Below you'll find electron affinity and ionisation energy for 8 sheets that contain molybdenum. These are calculated values. I used VASP 6.6.1 with r2SCAN+rVV10. All crystal structures come from an earlier relaxation with PBE+D3(BJ).

| crystal | form | electron affinity (eV) | ionisation energy (eV) |
|---|---|---|---|
| MoS2 | 5 layers | 4.45 | 5.42 |
| Mo2TeS3 | 2 layers | 4.89 | 6.08 |
| ZrMoS4 | single layer | 6.30 | 6.32 |
| WMoS4 | 2 layers | 4.20 | 5.56 |
| MoSe2 | single layer | 3.86 | 5.53 |
| WMoO4 | 2 layers | 5.65 | 6.71 |
| WMoSe4 | 4 layers | 4.11 | 5.11 |
| MoTe2 | turned 180°, Te over a hollow | 3.87 | 5.00 |

ZrMoS4 has the largest electron affinity, at 6.30 eV. MoSe2 has the smallest, at 3.86 eV. Ionisation energy and electron affinity tend to go together. Where the ionisation energy is higher, the electron affinity is usually larger too. WMoSe4 and MoSe2 are a counterexample. With 5.53 eV against 5.11 eV, MoSe2 has the higher ionisation energy. But its electron affinity is smaller: 3.86 eV, against 4.11 eV for WMoSe4.